The effective electron mass and band gap of 9 crystals of three elements were calculated with RPBE, using VASP, and are given in the table. Relaxation of the structures was done earlier, with r2SCAN.

```
crystal           electron mass (mₑ)  band gap (eV)
La2Zr2O7 (Fd-3m)                1.18           4.10
InBN2 (R3m)                     0.17           0.91
LaNbO4 (Cmmm)                   0.82           2.09
YNbO4 (Cmmm)                    0.87           2.36
K4ZnP2 (C222_1)                 0.27           1.36
ScBN2 (R3m)                     1.38           2.64
Ge3Sn3N8 (C2)                   0.13           0.64
LuNbO4 (Cmmm)                   0.87           2.36
Zn2CdS3 (P3m1)                  0.17           1.62
```

- On the whole, effective electron mass follows band gap: the larger the band gap, the larger the effective electron mass, with exceptions.
- One exception: the band gap of La2Zr2O7 is larger than that of ScBN2, 4.10 eV against 2.64 eV, yet its effective electron mass, 1.18 mₑ, is smaller than 1.38 mₑ.
- For the 4 crystals that contain oxygen, mean band gap is 2.73 eV. For all others it is 1.43 eV.